**Computed effective electron mass, effective hole mass and mean nearest-neighbour distance of selected crystals of space group I4/mcm**

Calculations with PBEsol in VASP supplied the effective electron mass, effective hole mass and mean nearest-neighbour distance shown below for 7 crystals of space group I4/mcm.

| crystal | electron mass (mₑ) | hole mass (mₑ) | mean nearest-neighbour distance (Å) |
|---|---|---|---|
| LaScO3 | 0.8 | 0.768 | 2.1382 |
| Ba3SnS5 | 0.6 | 0.736 | 2.7231 |
| SrHfO3 | 0.6 | 2.250 | 2.1704 |
| SrBe2N2 | 0.4 | 2.535 | 1.8577 |
| GaTlS2 | 0.3 | 0.606 | 2.5013 |
| CsInSe2 | 0.2 | 0.547 | 2.8572 |
| CsPbI3 | 0.2 | 0.191 | 3.3030 |

As a rule, though not without exceptions, the crystals whose effective hole mass is larger have the smaller mean nearest-neighbour distance. Compared with GaTlS2, Ba3SnS5 has the larger effective hole mass (0.736 mₑ against 0.606 mₑ) and yet the larger mean nearest-neighbour distance (2.7231 Å against 2.5013 Å). The mean nearest-neighbour distance is largest for CsPbI3 and smallest for SrBe2N2, the two values being 3.3030 Å and 1.8577 Å.